**Calculated maximum atomic spin moments for crystals of three elements**

Listed here are 8 crystals of three elements together with their maximum atomic spin moments. The values were computed with LDA (VWN) in FLEUR MaX-R8.1. The structures used were those relaxed previously with PBE, a separate method. Mean atomic masses follow from the formulas alone and are not part of the computed results.

| crystal | structure | max. spin moment of an atom (μB) | mean atomic mass (u) |
|---|---|---|---|
| MnFe2Pt9 | P4/mmm | 3.7 | 160.2 |
| Fe3Pd2Pt | P4/mmm | 2.9 | 95.9 |
| In2CoNi | P4/mmm | 0.7 | 86.8 |
| GdMn2Ge2 | I4/mmm | 6.9 | 82.5 |
| Co2NiRh | P3m1 | 1.7 | 69.9 |
| FeNiGe | P6_3/mmc | 2.2 | 62.4 |
| CaMnO2 | I4_1/amd | 4.4 | 31.8 |
| Li6CoO4 | P4_2/nmc | 2.4 | 15.0 |

- No clear connection between the mean atomic mass and the maximum atomic spin moment is apparent in these data.
- For the 3 entries that contain manganese, the mean maximum atomic spin moment comes to 5.0 μB. The rest of the table averages 2.0 μB.
- The largest maximum atomic spin moment in the table is that of GdMn2Ge2, at 6.9 μB, and the smallest is that of In2CoNi, at 0.7 μB.